Calculated volume per atom and band gap for crystals of two elements

The volume per atom and band gap shown here for 10 crystals of two elements were obtained by calculation, with PBE+D3(BJ) as the method and Quantum ESPRESSO as the program. Unlike the other columns, the mean atomic mass needs no calculation beyond the chemical formula.

```
crystal,volume per atom (Å³),band gap (eV),mean atomic mass (u)
CdAu (NiAs type),21.957,0.0,154.7
As2S3 (P-1),23.618,1.5,49.2
Sb2O3 (Pccn),16.462,1.9,58.3
SiO2 (I-4m2),21.136,5.7,20.0
SnCl4 (P2/c),27.477,2.3,52.1
SrO2 (I4/mmm),14.027,3.0,39.9
SnSe2 (rutile),27.577,0.0,92.2
SnBr4 (I4/mmm),31.766,0.2,87.7
Ag2S (antifluorite),19.173,0.0,82.6
CuI (R3m),26.516,1.3,95.2
```

The 3 crystals that contain oxygen have a mean band gap of 3.5 eV, the others one of 0.8 eV. On the whole, crystals with a higher mean atomic mass have a smaller band gap, though there are exceptions. CuI does not fit this tendency: its mean atomic mass is higher than that of Ag2S (95.2 u against 82.6 u), yet its band gap is larger (1.3 eV against 0.0 eV). The band gaps here come from PBE+D3(BJ), which usually gives values smaller than measurement.